Bulk modulus, minimum optical phonon frequency and elastic constant C11 of crystals that contain oxygen

For 7 crystals that contain oxygen, the bulk modulus, minimum optical phonon frequency and elastic constant C11 were obtained from GFN1-xTB calculations in tblite 0.8.0 and are collected in the following table.

```
crystal     structure  bulk modulus (GPa)  min. optical phonon at Γ (cm⁻¹)  C11 (GPa)
RuO2           rutile                 172                            155.9     226.51
ScGa3O6            R3                 127                            111.1     224.06
YAl2Ga5O12         R3                 127                             73.8     196.03
VGa3O7            R3m                 106                             67.9     167.35
MgGa4CdO8       F-43m                  92                             66.7     114.82
MgZnGa4O8       F-43m                  96                             66.0     124.17
NbRu3O8           R-3                 145                           -201.4     179.72
```

In most cases, the minimum optical phonon frequency is higher where the elastic constant C11 is higher. An exception is found for NbRu3O8 and MgGa4CdO8. The elastic constant C11 of NbRu3O8 is higher (179.72 GPa against 114.82 GPa), yet its minimum optical phonon frequency is lower (-201.4 cm⁻¹ against 66.7 cm⁻¹). Of all entries, RuO2 shows the highest minimum optical phonon frequency (155.9 cm⁻¹) and NbRu3O8 the lowest (-201.4 cm⁻¹).

In the table, negative frequencies denote imaginary modes, and any such mode shows that the structure is unstable in the form considered. These calculations do not reveal whether each of the crystals can be produced. Several of them have so far been described only on paper.